For 11 sheets that contain iodine, electron affinity, ionisation energy and band gap were calculated with LDA using GPAW. The results are given below. Prior to these calculations, all structures had been relaxed with r2SCAN+D3(BJ).

| crystal | form | electron affinity (eV) | ionisation energy (eV) | band gap (eV) |
|---|---|---|---|---|
| MgI2 | 4 layers | 3.018 | 6.680 | 3.7 |
| Mg4I5Br3 | 2 layers | 3.062 | 6.744 | 3.7 |
| YSbI6 | single layer | 3.595 | 6.285 | 2.7 |
| SbI3 | 2 layers | 3.990 | 6.038 | 2.0 |
| SbAsI6 | single layer | 3.991 | 6.003 | 2.0 |
| BiSbS2I2 | 2 layers | 4.177 | 5.671 | 1.5 |
| PbI2 | single layer | 4.204 | 6.571 | 2.4 |
| BiI3 | single layer | 4.253 | 6.706 | 2.5 |
| ZrIN | single layer | 4.838 | 6.102 | 1.3 |
| HgI2 | 5 layers | 5.017 | 6.160 | 1.1 |
| SnPbI6 | 2 layers | 5.593 | 6.330 | 0.7 |

A larger electron affinity mostly goes with a smaller band gap in this table. The tendency does not hold for BiI3 compared with SbI3. With electron affinity values of 4.253 eV and 3.990 eV, their band gaps are 2.5 eV and 2.0 eV, so the band gap of BiI3 is larger.